## Calculated net spin moment per atom outside the frozen 4f shells and formation energy of crystals of space group P6_3/mmc

Listed below are the net spin moment per atom outside the frozen 4f shells and formation energy of 7 crystals of space group P6_3/mmc, as obtained from calculations at the PBE level with VASP.

| crystal | net moment per atom, without frozen 4f (μB) | formation energy (eV/atom) |
|---|---|---|
| TmCrSi3 | 0.3 | -0.419 |
| TmVSi3 | 0.0 | -0.503 |
| Tb2NiAs2 | 0.0 | -1.245 |
| Tb9FeMo4 | 0.1 | 0.174 |
| Sm4Cr5Fe3 | 0.6 | 0.289 |
| HoCo5Si | 0.7 | -0.223 |
| Tm3YGa6Co2 | 0.0 | -0.588 |

In the majority of cases, the crystals of larger net spin moment per atom outside the frozen 4f shells are also those of higher formation energy. TmCrSi3 and Tb9FeMo4 go against this tendency. TmCrSi3 has the larger net spin moment per atom outside the frozen 4f shells of the two (0.3 μB against 0.1 μB). Yet its formation energy is lower: -0.419 eV/atom against 0.174 eV/atom. Of all entries, Sm4Cr5Fe3 has the highest formation energy and Tb2NiAs2 the lowest formation energy, at 0.289 eV/atom and -1.245 eV/atom respectively.